I ran PBE calculations in Quantum ESPRESSO 7.5 for 15 crystals of space group P4/mmm, and the table below gives the density, volume per atom and formation energy that came out of them.

| crystal | density (g/cm³) | volume per atom (Å³) | formation energy (eV/atom) |
|---|---|---|---|
| Cs2YTa2O8 | 6.09 | 17.7 | −2.4708 |
| Ba2TaRuO6 | 7.97 | 13.6 | −2.4236 |
| Sr2NbRuO6 | 5.96 | 13.0 | −2.3888 |
| Sr2FeNiO6 | 5.65 | 11.3 | −1.7622 |
| ZrNbN2 | 7.70 | 11.4 | −1.3652 |
| Sr2TiNbSe6 | 5.03 | 26.1 | −1.1755 |
| Sc2AlGaN4 | 4.81 | 10.5 | −1.1298 |
| Ca3BN3 | 2.77 | 14.8 | −1.0927 |
| ScAgSe2 | 5.99 | 21.5 | −0.9401 |
| Co2NiRuSi8 | 5.16 | 13.5 | −0.3928 |
| SnPb3Te3S | 7.25 | 33.1 | −0.3579 |
| Ti2AlCu | 5.08 | 15.2 | −0.2574 |
| Fe4Co3Ni | 8.28 | 11.5 | −0.0307 |
| WMo3 | 12.34 | 15.9 | −0.0080 |
| GaP | 5.03 | 16.6 | 0.3223 |

Sorting the table by formation energy does not bring the volume per atom into any recognisable order. The largest volume per atom belongs to SnPb3Te3S and the smallest volume per atom belongs to Sc2AlGaN4, with values of 33.1 Å³ and 10.5 Å³. Calculations like these leave open whether all of the crystals can be made, and some have so far only been described on paper.